**Table of mean nearest-neighbour distance and formation energy for crystals that contain selenium**

We ran HSE06 calculations in VASP for 18 crystals that contain selenium. The table shows the resulting mean nearest-neighbour distance and formation energy. The column for mean atomic mass comes from the formula alone.

| crystal | mean nearest-neighbour distance (Å) | formation energy (eV/atom) | mean atomic mass (u) |
|---|---|---|---|
| AlGaCu2Se4 (I-4) | 2.415 | -0.733 | 67.5 |
| Mg4CdSe3S2 (I-4m2) | 2.517 | -1.326 | 51.1 |
| Pt8SeS7 (P1) | 2.322 | -0.570 | 116.5 |
| Ga4CdSb4Se (R3m) | 2.617 | -0.343 | 95.7 |
| ZnHg3TeSe2S (Amm2) | 2.593 | -0.349 | 123.1 |
| Ag2HgSiTe2SeO (Cm) | 2.245 | -0.483 | 99.3 |
| InCdAgSe3 (Cc) | 2.601 | -0.611 | 95.3 |
| InAgTeSe (Pc) | 2.676 | -0.472 | 107.3 |
| MgHgSe2 (I-42d) | 2.600 | -0.855 | 95.7 |
| ScCuSe2 (I-42d) | 2.497 | -1.192 | 66.6 |
| In2TeSe (Fmmm) | 2.893 | -0.441 | 109.1 |
| GaAgHg2Se3S (Cm) | 2.452 | -0.435 | 106.0 |
| AlAgSe2 (I-42d) | 2.466 | -0.776 | 73.2 |
| TiSe2 (Pca2_1) | 2.490 | -1.035 | 68.6 |
| InCuSe2 (I-42d) | 2.492 | -0.601 | 84.1 |
| Sn2SeS3 (R-3m) | 2.590 | -0.398 | 68.8 |
| Cd5HgSe2S4 (P3m1) | 2.573 | -0.656 | 87.4 |
| Ca2Mg4Se3S3 (P2/m) | 2.713 | -1.697 | 42.5 |

In2TeSe has the largest mean nearest-neighbour distance here (2.893 Å). Ag2HgSiTe2SeO has the smallest (2.245 Å). Sorting by formation energy does not bring any clear order into the mean nearest-neighbour distance.